Below are calculated values for 11 crystals that contain oxygen. The table gives the band gap on the k-point mesh and maximum atomic spin moment, computed with r2SCAN in VASP. The crystal structures were relaxed beforehand with another method, PBE+U. Zero stands for any gap under 0.1 eV. Unlike the other columns, the mean atomic mass was not calculated. It is taken from the formula.

```
crystal              gap on the k-point mesh (eV)  mean atomic mass (u)  max. spin moment of an atom (μB)
MnAg2SiO4 (Pmn2_1)                            0.3                 45.34                              4.49
Ca7MnIr2O12 (R32)                             0.0                 41.45                              4.36
Ba5V3Mn2O15 (P-3m1)                           0.0                 47.57                              3.99
Mn3NiP4O16 (Pm)                               0.0                 25.14                              3.74
Mn3SnPbO9 (Cc)                                0.0                 45.34                              3.63
Cs2Li3CoO4 (Ibam)                             0.8                 40.96                              2.88
Cs4Co2O5 (C2/c)                               0.9                 66.32                              2.81
V2CoCuO7 (C2)                                 0.5                 30.58                              2.65
Rb2Co6O7 (Pnnm)                               1.1                 42.44                              2.56
LaVSn2O7 (Cmme)                               0.5                 49.02                              1.83
CsNaVO3 (Cmcm)                                1.3                 42.47                              1.05
```

In general, a larger maximum atomic spin moment goes with a smaller band gap on the k-point mesh. MnAg2SiO4 and Mn3NiP4O16 go against this. MnAg2SiO4 has a larger maximum atomic spin moment (4.49 μB against 3.74 μB), yet its band gap on the k-point mesh is larger (0.3 eV against 0.0 eV). Cs4Co2O5 and LaVSn2O7 form one more exception. The maximum atomic spin moment is larger for Cs4Co2O5 (2.81 μB) than for LaVSn2O7 (1.83 μB). The band gap on the k-point mesh, however, is larger for Cs4Co2O5. It is 0.9 eV, compared with 0.5 eV for LaVSn2O7.